# Formation energy and density of states near the Fermi level across a set of crystals of three elements

Calculations with PBE in CP2K provide the formation energy and density of states near the Fermi level of the 13 crystals of three elements gathered in the table below. The mean atomic mass in the table is not a result of the calculations but follows directly from the chemical formula.

| crystal | structure | formation energy (eV/atom) | DOS within 0.2 eV of the Fermi level (states/eV per atom) | mean atomic mass (u) |
|---|---|---|---|---|
| LaNiAg | P-62m | -0.261 | 0.556 | 101.82 |
| WMo3N4 | C2/m | -0.428 | 0.464 | 65.96 |
| Hf2CO | R-3m | -1.848 | 0.258 | 96.25 |
| Ag2PdSn | Pm | -0.140 | 0.396 | 110.22 |
| NaLi2Ga2 | I4/mmm | -0.058 | 0.414 | 35.26 |
| TaNb3N4 | C2/m | -1.059 | 0.404 | 64.46 |
| TiReSi | P-62m | -0.716 | 0.249 | 87.39 |
| Ta3NbP4 | Pmm2 | -0.988 | 0.175 | 94.96 |
| CoNiSi2 | Pmm2 | -0.403 | 0.336 | 43.45 |
| TaTeO | Cmmm | -1.154 | 0.618 | 108.18 |
| Ru2MoSi6 | Immm | -0.344 | 0.271 | 51.84 |
| HfNbGa6 | C2/m | -0.358 | 0.227 | 86.22 |
| ZrBrCl | P4/nmm | -0.891 | 1.536 | 68.86 |

Among these crystals the formation energy is highest for NaLi2Ga2, at -0.058 eV/atom, and lowest for Hf2CO, at -1.848 eV/atom. In this table the mean atomic mass does not follow the formation energy in any evident manner. Grouping the crystals shows a mean formation energy of -1.067 eV/atom for the 3 that contain tantalum, set against -0.545 eV/atom for all the others.